### Lattice parameter a, longitudinal speed of sound and density of states near the Fermi level of crystals of space group P4/mmm that contain indium

This table holds lattice parameter a, longitudinal speed of sound and density of states near the Fermi level for 6 crystals of space group P4/mmm that contain indium. The calculations used r2SCAN as implemented in VASP 6.6.1.

| crystal | a (Å) | longitudinal speed of sound (km/s) | DOS within 0.2 eV of the Fermi level (states/eV per atom) |
|---|---|---|---|
| TiIn | 2.98 | 5.155 | 0.71 |
| GaInAs2 | 3.59 | 4.365 | 0.36 |
| In2AsP | 3.95 | 4.486 | 0.56 |
| AgInTe2 | 4.27 | 3.493 | 0.44 |
| LaIn2Sn | 4.69 | 3.538 | 0.50 |
| MnIn2 | 4.76 | 3.627 | 0.53 |

- In longitudinal speed of sound, AgInTe2 sits at the bottom with 3.493 km/s. TiIn sits at the top with 5.155 km/s.
- In most cases, the crystal with the larger lattice parameter a has the lower longitudinal speed of sound.
- The trend fails for MnIn2 and AgInTe2. MnIn2 has the larger lattice parameter a of the two, 4.76 Å against 4.27 Å. Still, its longitudinal speed of sound is higher, at 3.627 km/s against 3.493 km/s.